### Maximum gap near the Fermi level, change in volume per atom, substitution energy and distance to the site's neighbours computed for point defects in crystals that contain oxygen

We calculated the maximum gap near the Fermi level, change in volume per atom, substitution energy and distance to the site's neighbours of 8 point defects in crystals that contain oxygen with LDA, using CP2K. The results are listed below.

```
crystal  crystal structure                                                               defect  max. gap near the Fermi level (eV)  change in volume (%)  substitution energy (eV)  mean distance to neighbours (Å)
ZrO2              P4_2/nmc                                            Y-doped, cell of 24 atoms                                4.06                   1.9                       2.3                             2.25
SiGeO4                Cmmm                                           Al-doped, cell of 24 atoms                                3.46                   1.8                       1.0                             1.86
GeO2                  Pbcn                                            H-doped, cell of 24 atoms                                2.24                   2.4                       4.8                             1.98
TiO2              P4_2/mnm  In-doped, +1.2% biaxial strain in the (001) plane, cell of 24 atoms                                1.88                   2.1                       6.6                             2.12
BiIO                P4/nmm                                           Cd-doped, cell of 24 atoms                                1.65                   0.2                       1.2                             2.34
ZnGa2O4             spinel                                           Pb-doped, cell of 28 atoms                                1.53                   4.6                       4.3                             2.22
MgZnO2                  Cm                                           Cd-doped, cell of 24 atoms                                1.31                   2.6                       3.4                             2.16
CdH2O2               P-3m1   Al-doped, +1% biaxial strain in the (0001) plane, cell of 30 atoms                                1.03                   0.5                      −3.1                             1.96
```

Crystals with a larger change in volume per atom mostly have a higher substitution energy as well. Pb-doped ZnGa2O4 and In-doped TiO2 run counter to this tendency. The change in volume per atom of Pb-doped ZnGa2O4 (4.6 %) exceeds that of In-doped TiO2 (2.1 %), whereas the substitution energy of Pb-doped ZnGa2O4 (4.3 eV) is lower than that of In-doped TiO2 (6.6 eV). The change in volume per atom is largest for Pb-doped ZnGa2O4, at 4.6 %, and smallest for Cd-doped BiIO, at 0.2 %.

Each defect is neutral, and its energy is taken relative to the pure elements, with which atoms are exchanged.